### Computed minimum direct gaps of crystals of three elements

The table lists the minimum direct gaps of 10 crystals of three elements, which we calculate with HSE06 in VASP. We first relax all structures with PBEsol and then run the calculations on them. We compute the mean atomic mass from the formula rather than from the simulations.

| crystal | mean atomic mass (u) | minimum direct gap (eV) |
|---|---|---|
| AlCuO2 (R-3m) | 31 | 3.97 |
| Sc2CdS4 (spinel) | 47 | 1.95 |
| LiAuCl2 (P4/mmm) | 69 | 1.99 |
| Ce2HfO6 (P-3m1) | 62 | 3.33 |
| WSiGe (P3_212) | 95 | 0.96 |
| HfSi5N8 (I-4) | 31 | 4.84 |
| CuBS2 (I-42d) | 35 | 2.77 |
| HgPbS2 (P3m1) | 118 | 1.74 |
| B2PN (R3m) | 17 | 2.32 |
| BiSbSe3 (C2) | 114 | 1.25 |

The minimum direct gap and the mean atomic mass tend to run in opposite directions: where the minimum direct gap is larger, the mean atomic mass is usually lower. A case that does not fit is the comparison of Ce2HfO6 (minimum direct gap 3.33 eV, mean atomic mass 62 u) with B2PN (minimum direct gap 2.32 eV, mean atomic mass 17 u), where the larger minimum direct gap is accompanied by a higher mean atomic mass.

Another exception concerns HgPbS2 and WSiGe. The minimum direct gap of HgPbS2 reaches 1.74 eV, while that of WSiGe is 0.96 eV, but the mean atomic mass of HgPbS2 is higher at 118 u compared with 95 u for WSiGe. HfSi5N8 has the largest minimum direct gap in the table (4.84 eV), and WSiGe has the smallest minimum direct gap (0.96 eV).